Gallium-doped crystals: distance to the site's neighbours, substitution energy and change in volume per atom

This screening covers 12 gallium-doped crystals. For each crystal, the distance to the site's neighbours, substitution energy and change in volume per atom were computed at the LDA level using CP2K 2026.2.

\begin{tabular}{lrrrrr}
\hline
crystal & crystal structure & defect & mean distance to neighbours (Å) & substitution energy (eV) & change in volume (\%) \\
\hline
ZnInAsSe & R3m & Ga-doped, cell of 28 atoms & 2.5719 & 0.91 & 1.34 \\
ZnSiAsP & Cc & Ga-doped, cell of 32 atoms & 2.3645 & 0.39 & 0.59 \\
Si5Ge3 & P3m1 & Ga-doped, cell of 32 atoms & 2.3843 & 0.25 & 0.30 \\
TiO2 & P4\_2/mnm & Ga-doped, +1.2\% biaxial strain in the (001) plane, cell of 24 atoms & 1.9916 & 5.77 & 0.20 \\
SiGe5 & C2/m & Ga-doped, cell of 24 atoms & 2.3946 & 0.24 & 0.17 \\
Ge & diamond & Ga-doped, cell of 32 atoms & 2.3996 & 0.14 & 0.14 \\
Si9Ge & R3m & Ga-doped, cell of 40 atoms & 2.3626 & 0.59 & 0.11 \\
CdSnP2 & I-42d & Ga-doped, cell of 32 atoms & 2.3794 & 0.15 & -0.59 \\
GeBi2Te4 & R-3m & Ga-doped, cell of 28 atoms & 2.9570 & -0.15 & -0.66 \\
MgSnAsP & I2\_12\_12\_1 & Ga-doped, cell of 32 atoms & 2.4004 & 0.36 & -1.24 \\
Si3Sn & P3m1 & Ga-doped, cell of 36 atoms & 2.3690 & -0.29 & -1.36 \\
PbO2 & Pnma & Ga-doped, cell of 24 atoms & 2.1304 & -0.14 & -1.87 \\
\hline
\end{tabular}

In this table, change in volume per atom and substitution energy mostly rise together. A few crystals may depart from this. An example against the trend is Ga-doped Ge. Its change in volume per atom of 0.14 % exceeds the -1.24 % of Ga-doped MgSnAsP. Its substitution energy of 0.14 eV is nonetheless lower than that of Ga-doped MgSnAsP, which is 0.36 eV. Ga-doped Si5Ge3 and Ga-doped Si9Ge form another exception. The change in volume per atom of Ga-doped Si5Ge3 (0.30 %) is larger than that of Ga-doped Si9Ge (0.11 %). The substitution energy of Ga-doped Si5Ge3 (0.25 eV) is, however, lower than that of Ga-doped Si9Ge (0.59 eV).

Each defect is neutral. The energies are computed with the pure elements as the source and sink of exchanged atoms.